Data set of crystals that contain manganese: maximum atomic spin moments

For 15 crystals that contain manganese we calculated the maximum atomic spin moments with PBE, using Quantum ESPRESSO, and collected the results in the table below. The structures used here are not relaxed with the same method. They were relaxed earlier with PBEsol. Unlike the other columns, the mean atomic mass does not come from the calculations but from the formula of each crystal.

```
crystal	structure	mean atomic mass (u)	max. spin moment of an atom (μB)
Mn3Fe3Sn2	P-6m2	71.2	1.95
Sr2ScMnO5F	Pmmm	37.4	2.37
Mn3Fe3Ge2	P-6m2	59.7	1.75
Mn2Cd2O7	Fd-3m	40.6	1.90
MnCdSn2P2N2	P3m1	61.8	1.70
MnFeRuBiO6	R3	51.7	3.37
NbMnO4	Cmmm	35.3	3.15
MnZn4Se5	R3m	71.1	4.16
TaMnFe4	P6_3mc	76.5	3.03
MnNiAs	Pmm2	62.9	2.84
RbMnF3	cubic perovskite	39.5	4.12
Mn4AlPd2Bi	Cm	83.6	3.45
MnAuSb	I-4m2	124.6	4.08
La2MnCoSiGe	Pmm2	82.1	0.86
MnCoP	Pnma	48.3	2.54
```

Knowing the mean atomic mass of a crystal in this table tells you little about its maximum atomic spin moment. The mean atomic mass is almost the same for Mn4AlPd2Bi (83.6 u) and La2MnCoSiGe (82.1 u), yet the maximum atomic spin moment differs clearly, 3.45 μB against 0.86 μB. The largest maximum atomic spin moment here is that of MnZn4Se5, 4.16 μB, and the smallest is that of La2MnCoSiGe, 0.86 μB.